Calculated maximum gap near the Fermi level and maximum atomic spin moment of hafnium vacancies

Listed below are the maximum gap near the Fermi level and maximum atomic spin moment of 13 hafnium vacancies. All values were obtained from calculations with PBE in VASP.

| crystal | crystal structure | defect | max. gap near the Fermi level (eV) | max. spin moment of an atom (μB) |
|---|---|---|---|---|
| HfNiO3 | R-3 | Hf vacancy, cell of 39 atoms | 0.3 | 1.580 |
| Li2HfWO6 | R3 | Hf vacancy, cell of 39 atoms | 1.9 | 0.684 |
| HfSiO4 | F-43m | Hf vacancy, cell of 23 atoms | 3.7 | 0.675 |
| ZrHf3O8 | P1 | Hf vacancy (site 1 of 3), cell of 23 atoms | 3.7 | 0.624 |
| HfSnO4 | Cmmm | Hf vacancy, cell of 23 atoms | 2.3 | 0.594 |
| ZrHfO4 | P-4m2 | Hf vacancy, cell of 23 atoms | 3.1 | 0.576 |
| HfO2 | Pbca | Hf vacancy, cell of 23 atoms | 3.6 | 0.555 |
| ZrHf2TiO8 | I-42m | Hf vacancy, cell of 23 atoms | 2.7 | 0.531 |
| MgHf2ZnO6 | R3 | Hf vacancy (site 1 of 2), cell of 39 atoms | 3.8 | 0.518 |
| Hf3GeO8 | P-43m | Hf vacancy, cell of 23 atoms | 4.1 | 0.473 |
| KLiHfN2 | P-4m2 | Hf vacancy, cell of 29 atoms | 1.7 | 0.391 |
| Hf2SiSnO8 | I-4m2 | Hf vacancy (4-fold site), cell of 47 atoms | 2.8 | 0.329 |
| Hf3TiO8 | I-42m | Hf vacancy (8-fold site), cell of 23 atoms | 2.9 | 0.327 |

The maximum gap near the Fermi level ranges from 0.3 eV for the Hf vacancy in HfNiO3 to 4.1 eV for the Hf vacancy in Hf3GeO8. No clear relation between the maximum gap near the Fermi level and the maximum atomic spin moment is seen in this table.